**Debye temperature, longitudinal speed of sound, bulk modulus and volume per atom across crystals that contain zirconium**

This table brings together 10 crystals that contain zirconium and reports their Debye temperature, longitudinal speed of sound, bulk modulus and volume per atom, which we compute with PET-OMat-S in UPET 0.3.1.

\begin{tabular}{lrrrrr}
\hline
crystal & structure & elastic Debye temperature (K) & longitudinal speed of sound (km/s) & bulk modulus (GPa) & volume per atom (Å³) \\
\hline
Zr2Ti2CuAg & P4mm & 285 & 4.7 & 101.12 & 18.430 \\
Zr2WSi2 & P4/mbm & 478 & 6.2 & 164.40 & 17.108 \\
ZrTa3Si4 & Pm & 426 & 5.7 & 185.88 & 15.895 \\
Zr2FeNi3 & R-3m & 369 & 5.0 & 127.06 & 14.086 \\
Zr2HfSn3N8 & C2/m & 494 & 6.4 & 170.58 & 13.684 \\
ZrTiCo4Si4 & C2/m & 526 & 6.9 & 173.38 & 13.212 \\
Zr2VC3 & Immm & 713 & 8.2 & 225.12 & 11.714 \\
ZrHf2TiN4 & C2/m & 544 & 6.5 & 242.39 & 11.355 \\
ZrCrN2 & P-3m1 & 643 & 7.6 & 216.40 & 10.862 \\
ZrCr3CN3 & P3m1 & 746 & 8.2 & 244.45 & 9.342 \\
\hline
\end{tabular}

Of all entries, Zr2Ti2CuAg shows the largest volume per atom (18.430 Å³), while ZrCr3CN3 shows the smallest (9.342 Å³). A larger volume per atom usually goes with a lower Debye temperature, although the trend is not strict. One exception involves Zr2WSi2 and Zr2FeNi3. Although Zr2WSi2 has the larger volume per atom, with 17.108 Å³ against 14.086 Å³, its Debye temperature of 478 K is higher than that of Zr2FeNi3, 369 K.